Formation energy, minimum direct gap and volume per atom for a set of crystals of three elements

Below are calculated values of formation energy, minimum direct gap and volume per atom for 9 crystals of three elements. The calculations used r2SCAN in VASP 6.6.1. The mean atomic mass is not a calculated result. It follows from the formula.

| crystal | structure | formation energy (eV/atom) | mean atomic mass (u) | minimum direct gap (eV) | volume per atom (Å³) |
|---|---|---|---|---|---|
| B3PN2 | Imm2 | -0.5962 | 15.2 | 1.036 | 7.7 |
| MgZn2O3 | Imm2 | -2.0738 | 33.8 | 1.982 | 11.8 |
| HfSi2N4 | Imma | -1.1163 | 41.5 | 1.149 | 10.0 |
| Y2Ga3N5 | Immm | -0.7715 | 45.7 | 0.709 | 11.8 |
| TiSnS4 | Imma | -0.9418 | 49.1 | 0.308 | 21.9 |
| Sr2In2O5 | Ima2 | -2.3894 | 53.9 | 1.450 | 15.7 |
| Si5GeSn2 | P-42m | 0.1245 | 56.3 | 0.540 | 23.8 |
| Na2HgSe2 | I4/mmm | -0.8733 | 80.9 | 1.759 | 29.4 |
| In5As2P3 | C2 | -0.3777 | 81.7 | 0.644 | 26.8 |

The volume per atom ranges from 7.7 Å³ for B3PN2 to 29.4 Å³ for Na2HgSe2. A larger volume per atom usually goes with a higher mean atomic mass here. This is a tendency, not a strict rule. MgZn2O3 has a larger volume per atom than HfSi2N4, at 11.8 Å³ against 10.0 Å³. Yet its mean atomic mass is lower, at 33.8 u against 41.5 u.